**Calculated band gap and ionisation energy across single layers**

This table covers 10 single layers. Its columns show the band gap and ionisation energy. Each value is the result of a calculation with r2SCAN+D3(BJ), done in VASP 6.6.1. The atom positions and cell shapes come from an earlier relaxation with PBEsol.

| crystal | band gap (eV) | ionisation energy (eV) |
|---|---|---|
| Bi2Te3 | 1.3 | 5.58 |
| SiAs | 1.8 | 5.58 |
| Sn3Se4S2 | 1.2 | 6.35 |
| GePb3I8 | 2.6 | 6.35 |
| Bi2Se3 | 1.3 | 6.18 |
| Si3AsP2 | 1.9 | 5.81 |
| GeSnPb6I16 | 2.4 | 6.08 |
| Ge3Sn3Se8S4 | 0.6 | 6.10 |
| CaZnCl4 | 5.0 | 8.30 |
| GeSn2Se4S2 | 0.8 | 6.22 |

At the top for band gap stands CaZnCl4, with 5.0 eV. At the bottom stands Ge3Sn3Se8S4, with 0.6 eV. Knowing the band gap of a crystal in this table tells you little about its ionisation energy. On average, the band gap is 1.0 eV for the 4 crystals that contain selenium, and 2.5 eV for the others.